I run r2SCAN+D3(BJ)-ATM calculations in the unnamed plane-wave code for 15 crystals of space group R3m, and the table shows the resulting band gap, effective electron mass, formation energy and effective hole mass.

| crystal | band gap (eV) | electron mass (mₑ) | formation energy (eV/atom) | hole mass (mₑ) |
|---|---|---|---|---|
| Al2GaIn2As5 | 0.7 | 0.07 | −0.45 | 0.2 |
| GaIn4P5 | 0.9 | 0.10 | −0.37 | 0.2 |
| GaInSe2 | 0.9 | 0.13 | −0.65 | 0.3 |
| Al2GaIn2N5 | 1.1 | 0.16 | −0.73 | 0.5 |
| GaInS2 | 1.5 | 0.20 | −0.76 | 0.4 |
| AlInCdO4 | 1.6 | 0.27 | −2.15 | 2.7 |
| K4CdAsP | 1.1 | 0.27 | −0.51 | 2.2 |
| ZnAlPS | 2.5 | 0.37 | −0.89 | 0.4 |
| YSc2In2N5 | 1.6 | 0.58 | −1.26 | 0.4 |
| MoTeSe | 0.9 | 0.61 | −0.50 | 1.1 |
| Zr2AuIrSn2 | 1.3 | 0.63 | −0.86 | 0.5 |
| Sc2AlIn2N5 | 2.2 | 0.64 | −1.10 | 0.6 |
| TiSiC2 | 1.6 | 0.71 | −0.24 | 1.4 |
| KLiNb2O6 | 3.0 | 0.86 | −2.75 | 1.6 |
| K2BrClO6 | 4.8 | 0.89 | −0.79 | 2.0 |

The band gap and the effective electron mass mostly go together. A larger band gap usually comes with a larger effective electron mass. Against this tendency, GaInS2 has a larger band gap than MoTeSe (1.5 eV against 0.9 eV) and yet a smaller effective electron mass (0.20 mₑ against 0.61 mₑ). These calculations do not show whether all of these crystals can be made, and some of them exist only on paper.